Density, effective hole mass, volume per atom and effective electron mass computed for crystals of space group R3m that contain tin

We calculated the density, effective hole mass, volume per atom and effective electron mass of 8 crystals of space group R3m that contain tin with PBEsol, using VASP. The results are listed below.

| crystal | density (g/cm³) | hole mass (mₑ) | volume per atom (Å³) | electron mass (mₑ) |
|---|---|---|---|---|
| SnSiO3 | 6.5 | 0.381 | 9.957 | 0.3 |
| Si3GeSn2N8 | 5.9 | 1.116 | 10.156 | 0.2 |
| ZrSi3GeSnN8 | 5.5 | 0.530 | 10.274 | 0.2 |
| CaSn2PbO6 | 7.1 | 1.298 | 13.564 | 0.2 |
| Ca2ZrSnO6 | 4.7 | 1.402 | 13.636 | 0.4 |
| YTaNi2Sn2 | 9.1 | 0.692 | 18.959 | 0.4 |
| YNbNi2Sn2 | 7.8 | 0.819 | 18.988 | 0.5 |
| CdSnS2 | 4.3 | 0.592 | 28.478 | 0.5 |

There is a tendency for the effective electron mass to be larger when the volume per atom is larger. The tendency does not hold for ZrSi3GeSnN8 and SnSiO3. Although ZrSi3GeSnN8 has a larger volume per atom (10.274 Å³ against 9.957 Å³), its effective electron mass of 0.2 mₑ is smaller than the 0.3 mₑ of SnSiO3. Averaged over the 3 crystals that contain silicon, the volume per atom is 10.129 Å³. For the rest it is 18.725 Å³.